Calculated elastic constant C11, elastic constant C12 and elastic constant C44 for crystals of three elements

The table lists elastic constant C11, elastic constant C12 and elastic constant C44 for 16 crystals of three elements, all calculated at the PET-OMat-S level with UPET.

| crystal | structure | C11 (GPa) | C12 (GPa) | C44 (GPa) |
|---|---|---|---|---|
| VAlSb | P3_112 | 233.0 | 58 | 81.32 |
| Fe2CoPd | P-6m2 | 165.3 | 115 | 28.00 |
| NbMoN2 | R-3m | 334.9 | 296 | 147.67 |
| CuAgPd2 | Heusler | 137.2 | 130 | 67.01 |
| Ni2RhRu | P3m1 | 377.5 | 165 | 73.22 |
| YAuS2 | P3m1 | 72.0 | 53 | 12.08 |
| MgGaNi2 | Heusler | 134.5 | 117 | 82.00 |
| CoNiMo2 | P4/mmm | 182.8 | 320 | 61.66 |
| GaIn2Bi3 | I-4m2 | 56.0 | 16 | 20.63 |
| Sn2TeSe | R-3m | 69.1 | 23 | 36.11 |
| NbPbO3 | cubic perovskite | 315.1 | 106 | 41.42 |
| Cu3SnO | P-4m2 | 83.9 | 163 | 13.02 |
| Si4GeSn5 | R3m | 76.5 | 28 | 24.47 |
| LaMgTl | P-62m | 72.3 | 28 | 40.06 |
| CaCdPd2 | Heusler | 64.9 | 80 | 38.40 |
| Ti4NbN5 | R-3m | 453.9 | 168 | 170.94 |

Between GaIn2Bi3 (56.0 GPa) and Ti4NbN5 (453.9 GPa) lies the whole spread of elastic constant C11 in this table. Crystals with a higher elastic constant C12 mostly have a higher elastic constant C11 as well, though not in every case. Compare Cu3SnO with VAlSb. The elastic constant C12 of Cu3SnO is 163 GPa, that of VAlSb 58 GPa, and yet the elastic constant C11 of Cu3SnO (83.9 GPa) is lower than that of VAlSb (233.0 GPa). Here too the tendency breaks down. With 80 GPa, CaCdPd2 has a higher elastic constant C12 than Si4GeSn5 (28 GPa). Its elastic constant C11 of 64.9 GPa is nonetheless lower than the 76.5 GPa found for Si4GeSn5. The 3 crystals that contain niobium have a mean elastic constant C11 of 368.0 GPa. The others average 132.7 GPa.